Change in volume per atom, distance to the site's neighbours and maximum gap near the Fermi level of point defects in crystals that contain arsenic: calculated values

Using VASP 6.6.1 and PBEsol, we determined the change in volume per atom, distance to the site's neighbours and maximum gap near the Fermi level of 8 point defects in crystals that contain arsenic. The table summarizes these results.

| crystal | crystal structure | defect | change in volume (%) | mean distance to neighbours (Å) | max. gap near the Fermi level (eV) |
|---|---|---|---|---|---|
| AlIn5As2P4 | P3m1 | Te-doped, cell of 48 atoms | 1.56 | 2.84 | 0.54 |
| Ga2AsP | R3m | Te-doped, cell of 28 atoms | 2.83 | 2.67 | 0.82 |
| Al4SbAs3 | Cm | Cd-doped, +1.2% biaxial strain in the (10-10) plane, cell of 32 atoms | -0.17 | 2.62 | 0.56 |
| CaMgAsI | Pmm2 | S-doped, cell of 32 atoms | -1.00 | 2.59 | 0.94 |
| AlInAs2 | R3m | Ga-doped, cell of 32 atoms | -0.05 | 2.50 | 0.30 |
| AgHgAsS3 | Cc | 25% Li | -4.34 | 2.49 | 1.00 |
| Al4SbAs2P | Pm | 12.5% Ge | -0.01 | 2.44 | 0.78 |
| Al3Ga4SbAs6 | I-4m2 | 16.7% C | -8.55 | 2.12 | 0.35 |

The values gave no indication of a clear link between the maximum gap near the Fermi level and the distance to the site's neighbours. The calculations placed AgHgAsS3 with 25% Li at the top of the range in maximum gap near the Fermi level, with 1.00 eV, and Ga-doped AlInAs2 at the bottom, with 0.30 eV. The 5 crystals that contain aluminium had a mean maximum gap near the Fermi level of 0.51 eV, compared with 0.92 eV for the others.